I calculated the Fermi velocity and density of states near the Fermi level of 18 crystals that contain copper with r2SCAN. The program used was VASP 6.6.1. The results are collected in the table. The atomic positions and cells were relaxed with PBEsol beforehand. The mean atomic mass follows from the formula alone. No calculation was needed for it.

```
crystal            mean Fermi velocity (×10⁵ m/s)  mean atomic mass (u)  DOS within 0.2 eV of the Fermi level (states/eV per atom)
LiZnCu2 (Heusler)                          11.536                  49.9                                                       0.27
Ga2Cu (P4/mmm)                             11.429                  67.7                                                       0.29
CuAu2Sn (P4mm)                              9.993                 144.0                                                       0.28
AlCuPt (Imm2)                               9.798                  95.2                                                       0.27
AlCuAgPt (Pmmm)                             7.565                  98.4                                                       0.35
GaCuSe2 (P4/mmm)                            7.556                  72.8                                                       0.38
Ni2CuSn (Heusler)                           6.546                  74.9                                                       0.51
CuPO2 (P4mm)                                6.403                  31.6                                                       0.25
NiCu2Ag (R3m)                               5.666                  73.4                                                       0.51
CoCu (R-3m)                                 5.302                  61.2                                                       0.54
CoCuSbAs (P3m1)                             4.745                  79.8                                                       0.61
CuPt (P4/mmm)                               4.445                 129.3                                                       0.78
Zr2CuPt (P4/mmm)                            3.865                 110.3                                                       0.84
TiCuO2 (R-3m)                               2.999                  35.9                                                       0.56
CuO (P4_2/mmc)                              2.996                  39.8                                                       0.55
ScZrCu2 (P4/mmm)                            2.985                  65.8                                                       0.99
CoNiCu (Imm2)                               2.953                  60.4                                                       0.94
AlCuRh2 (P4/mmm)                            2.845                  74.1                                                       0.96
```

Crystals with a higher Fermi velocity tend to have a lower density of states near the Fermi level. This is a general trend and not a strict rule. The trend does not hold for Ga2Cu and CuPO2. Ga2Cu has a Fermi velocity of 11.429 ×10⁵ m/s, while CuPO2 has 6.403 ×10⁵ m/s. However, Ga2Cu has a density of states near the Fermi level of 0.29 states/eV per atom, which is higher than the 0.25 states/eV per atom of CuPO2.